The table below listed the density, mean nearest-neighbour distance and minimum direct gap of 7 crystals that contain phosphorus, all calculated with WC in SIESTA.

| crystal | density (g/cm³) | mean nearest-neighbour distance (Å) | minimum direct gap (eV) |
|---|---|---|---|
| GaIn2AsP2 (Imm2) | 4.9 | 2.496 | 0.4 |
| In6AsP5 (C222) | 4.8 | 2.570 | 0.4 |
| AlGa2As2P (P3m1) | 4.3 | 2.423 | 1.0 |
| Al2GaAsP2 (Imm2) | 3.4 | 2.396 | 1.6 |
| LiGePO4 (I-4) | 3.1 | 1.722 | 3.1 |
| BP (zinc blende) | 3.0 | 1.968 | 3.4 |
| Al4GaAsP4 (R3m) | 2.9 | 2.385 | 1.7 |

Reading down the column, we found the largest mean nearest-neighbour distance for In6AsP5 (2.570 Å) and the smallest mean nearest-neighbour distance for LiGePO4 (1.722 Å). Crystals with a larger minimum direct gap mostly had a smaller mean nearest-neighbour distance, though the tendency was not strict. For BP compared with LiGePO4, the tendency was reversed. The minimum direct gap was 3.4 eV against 3.1 eV, while the mean nearest-neighbour distance was 1.968 Å against 1.722 Å, so BP had the larger minimum direct gap and still the larger mean nearest-neighbour distance.